### Band gap and formation energy for a set of crystals of space group Cm that contain sulfur

The following table collects the calculated band gap and formation energy of 12 crystals of space group Cm that contain sulfur. The calculations were carried out in GPAW 26.7.0 at the PBEsol level.

\begin{tabular}{lrr}
\hline
crystal & band gap (eV) & formation energy (eV/atom) \\
\hline
Cu2SnS3 & 0.00 & -0.316 \\
Pt3TeSe4S & 0.00 & -0.396 \\
PtWTe2S2 & 0.00 & -0.328 \\
NbSn3Se2S6 & 0.00 & -0.522 \\
Cd3TeSeS & 0.42 & -0.513 \\
ZnCd6Te6S & 0.58 & -0.407 \\
Pb4TeS3 & 0.72 & -0.358 \\
Mg2Sn2SeS3 & 0.73 & -0.880 \\
Na2CdSnSe3S & 0.82 & -0.693 \\
Cd4SeS3 & 0.84 & -0.618 \\
Cd7HgS8 & 0.85 & -0.588 \\
Zn2Cd3S5 & 1.27 & -0.704 \\
\hline
\end{tabular}

The formation energy ranges from −0.880 eV/atom for Mg2Sn2SeS3 to −0.316 eV/atom for Cu2SnS3. Crystals with a larger band gap tend to have a lower formation energy. Of Pb4TeS3 and NbSn3Se2S6, it is Pb4TeS3 that has the larger band gap (0.72 eV, against 0.00 eV for NbSn3Se2S6). Its formation energy, however, is higher: −0.358 eV/atom against −0.522 eV/atom. A further exception is Cd7HgS8, whose band gap of 0.85 eV is larger than the 0.73 eV of Mg2Sn2SeS3, while its formation energy of −0.588 eV/atom is higher than that of Mg2Sn2SeS3 (−0.880 eV/atom). The 5 crystals that contain tellurium have a mean formation energy of −0.400 eV/atom. For the remaining crystals the mean is −0.617 eV/atom. A similar band gap does not imply a similar formation energy. For Pb4TeS3 and Mg2Sn2SeS3 the band gap is 0.72 eV and 0.73 eV, while the formation energy is −0.358 eV/atom and −0.880 eV/atom.